Calculated density of states near the Fermi level and work function for films that contain silicon

This page collects the calculated density of states near the Fermi level and work function of 11 films that contain silicon, obtained with LDA in VASP 6.6.1. The structures were relaxed beforehand with PBEsol, a different method.

```
crystal,crystal structure,film,DOS within 0.2 eV of the Fermi level (states/eV per atom),work function (eV)
CoSi2(111),fluorite,6.2 Å,0.55,5.3
PdSi(100),Pnma,13.9 Å,0.38,5.1
NiPtSiGe(010),P2_1/m,7.1 Å,0.54,5.0
FePdSi4(11-20),R-3m,7.5 Å,0.55,5.0
Co2NiRuSi4(001),–,"9 Å, Ni at the surface",0.68,4.9
CoNiSiGe(001),P2_1/m,17.5 Å,0.46,4.8
LaNi2SiGe(110),I4mm,6.2 Å,0.67,4.0
ZrTiSi2(010),Pmc2_1,15.4 Å,0.64,4.0
CaSi(001),Cmcm,5.8 Å,1.09,3.7
Zr2Si(101),I4/mcm,8.2 Å,0.90,3.6
TiW2Si2Ge(001),–,"12 Å, Ti at the surface",0.73,3.6
```

The work function averages 5.0 eV among the 3 crystals that contain cobalt and 4.2 eV among the rest. Where the work function is larger, the density of states near the Fermi level is usually lower. CoSi2(111) and CoNiSiGe(001) are an exception. With 5.3 eV against 4.8 eV, CoSi2(111) has the larger work function, yet its density of states near the Fermi level of 0.55 states/eV per atom is higher than the 0.46 states/eV per atom of CoNiSiGe(001).